The table below lists the elastic constant C33, bulk modulus and elastic constant C13 of 8 crystals of space group P4/mmm, as I calculated them with PBEsol in VASP.

| crystal | C33 (GPa) | bulk modulus (GPa) | C13 (GPa) |
|---|---|---|---|
| NaInO | 234.10 | 52.5 | 22.52 |
| Na4SrSe2I2 | 23.82 | 18.2 | 13.84 |
| FePdPt2 | 307.72 | 236.7 | 190.59 |
| Ba2NbVO6 | 295.78 | 160.8 | 86.99 |
| Na2AgN | 189.68 | 36.6 | 12.61 |
| Zn4InAs3 | 72.00 | 43.1 | 26.50 |
| ZrAl6W | 263.44 | 128.4 | 55.39 |
| NaLaZr2O6 | 341.65 | 168.0 | 105.73 |

In most pairs of crystals, the one with the higher elastic constant C13 also has the higher bulk modulus. One deviation concerns Na4SrSe2I2 and Na2AgN: with 13.84 GPa against 12.61 GPa, Na4SrSe2I2 has the higher elastic constant C13, yet its bulk modulus, 18.2 GPa, is lower than the 36.6 GPa of Na2AgN.

Whether all of these crystals can actually be made is not settled by calculations like these, and some exist only on paper.